Table of electron mean free path at 300 K and c-axis phonon-limited resistivity at 300 K for crystals of two elements

The following 11 crystals of two elements were calculated with PBEsol, using the unnamed code. For each crystal the table shows the electron mean free path at 300 K and c-axis phonon-limited resistivity at 300 K.

```
crystal	electron mean free path at 300 K (nm)	c-axis phonon-limited resistivity at 300 K (μΩ cm)
CuPd (R-3m)	34.9	2.71
TiN (NiAs type)	6.1	11.83
Nb2Mo (I4/mmm)	8.0	9.77
Y3O (P6_322)	1.9	43.69
AuRh (P4/mmm)	5.9	9.77
Sc3O (P6_322)	1.7	41.57
AuRh (P4/nmm)	8.3	17.36
InAg5 (P-62m)	25.0	3.47
TiN (P6_3/mmc)	5.4	11.45
InCu5 (P-62m)	20.6	3.49
Zr3O (P6_322)	2.3	68.10
```

The electron mean free path at 300 K and the c-axis phonon-limited resistivity at 300 K tend to move in opposite directions here: a longer electron mean free path at 300 K usually comes with a lower c-axis phonon-limited resistivity at 300 K. Compare AuRh (P4/nmm) with AuRh (P4/mmm). Although AuRh (P4/nmm) has the longer electron mean free path at 300 K (8.3 nm versus 5.9 nm), its c-axis phonon-limited resistivity at 300 K of 17.36 μΩ cm is higher than the 9.77 μΩ cm of AuRh (P4/mmm). Averaged over the 3 crystals that contain oxygen, the c-axis phonon-limited resistivity at 300 K is 51.12 μΩ cm. For the remaining crystals the mean is 8.73 μΩ cm. The c-axis phonon-limited resistivity at 300 K ranges from 2.71 μΩ cm for CuPd to 68.10 μΩ cm for Zr3O.